This page gives calculated elastic constant C12 and shear modulus for 12 elemental crystals. The calculations were done in VASP at the r2SCAN level.

| crystal | structure | C12 (GPa) | shear modulus (GPa) |
|---|---|---|---|
| Fe | fcc | 244.11 | 184.90 |
| Co | hcp | 218.76 | 79.46 |
| Fe | hcp | 195.26 | 198.02 |
| Rh | hcp | 177.61 | 110.50 |
| C | P6_3/mmc | 95.54 | 552.01 |
| Hf | hcp | 74.43 | 64.09 |
| Si | diamond | 62.16 | 69.36 |
| Cd | I4/mmm | 48.40 | 11.55 |
| Pm | fcc | 28.32 | 18.16 |
| Sb | Pm-3m | 18.72 | 27.30 |
| Yb | fcc | 13.87 | 5.51 |
| Li | fcc | 11.86 | 5.24 |

Of all crystals in the table, Fe (fcc) has the highest elastic constant C12 (244.11 GPa) and Li the lowest elastic constant C12 (11.86 GPa). On the whole, the elastic constant C12 and the shear modulus go up together: a higher elastic constant C12 tends to come with a higher shear modulus. Co and C do not follow this. The elastic constant C12 of Co is higher (218.76 GPa versus 95.54 GPa), but its shear modulus of 79.46 GPa is lower than the 552.01 GPa of C.